**Log entry: mean nearest-neighbour distance and degree of spin polarisation near the Fermi level of crystals of space group Amm2**

I calculated the mean nearest-neighbour distance and degree of spin polarisation near the Fermi level of 17 crystals of space group Amm2 with PBEsol in VASP 6.6.1, and the table below lists the results.

```
crystal      mean nearest-neighbour distance (Å)  degree of spin polarisation (%)
VMnC2                                      1.807                             11.6
Nb2CrWN4                                   2.144                             52.4
Co5PtSi3                                   2.248                             52.8
CoNiSi                                     2.261                             27.2
Co3Pd2RuSi3                                2.308                             30.2
Mn2Fe5Ni                                   2.398                              4.3
Fe3Co7                                     2.440                             35.3
Fe5Co2Pd2Pt                                2.468                             57.2
Ta2VRu3Si3                                 2.473                              2.7
Co3Ni2Rh                                   2.474                             55.9
Fe3Ni2Re3                                  2.507                             35.3
Fe3Pd2Re3                                  2.526                             28.6
Co5AuSn2                                   2.527                             58.7
Co3Cu3Sb2                                  2.529                             34.0
Fe3Pt2Re3                                  2.530                             46.5
Co4Ir2WMo                                  2.538                              8.4
NbCo4Ir2W                                  2.541                              5.1
```

The degree of spin polarisation near the Fermi level runs from 2.7 % for Ta2VRu3Si3 up to 58.7 % for Co5AuSn2. I find no clear relation between the mean nearest-neighbour distance and the degree of spin polarisation near the Fermi level in this table.